Using LAMMPS and the EAM method, we computed the surface energy and mean nearest-neighbour distance for 7 films with (0001) faces that contain silver, and the table gathers them in one place.

| crystal | crystal structure | film | surface energy (J/m²) | mean nearest-neighbour distance (Å) |
|---|---|---|---|---|
| AlAg(0001) | R-3m | 9.0 Å | 0.815 | 2.849 |
| Ag3Au2(0001) | R-3m | 11.8 Å | 0.784 | 2.851 |
| AgAu2(0001) | CdI2 type | 7.0 Å | 1.118 | 2.837 |
| Ag(0001) | hcp | 9.6 Å | 0.616 | 2.866 |
| Ag2Au7(0001) | P-31m | 14.2 Å | 1.038 | 2.818 |
| Ag3Au(0001) | P6_3/mmc | 7.0 Å | 0.938 | 2.830 |
| Ag2Au(0001) | CdI2 type | 7.2 Å | 0.782 | 2.845 |

Of all the crystals in the table, Ag(0001) has the largest mean nearest-neighbour distance, at 2.866 Å, and Ag2Au7(0001) has the smallest, at 2.818 Å. On the whole, the surface energy and the mean nearest-neighbour distance move in opposite directions: where the surface energy is higher, the mean nearest-neighbour distance is usually smaller. Compare AlAg(0001) and Ag2Au(0001): the surface energy is higher for AlAg(0001) (0.815 J/m², against 0.782 J/m²), while the mean nearest-neighbour distance is larger (2.849 Å, against 2.845 Å).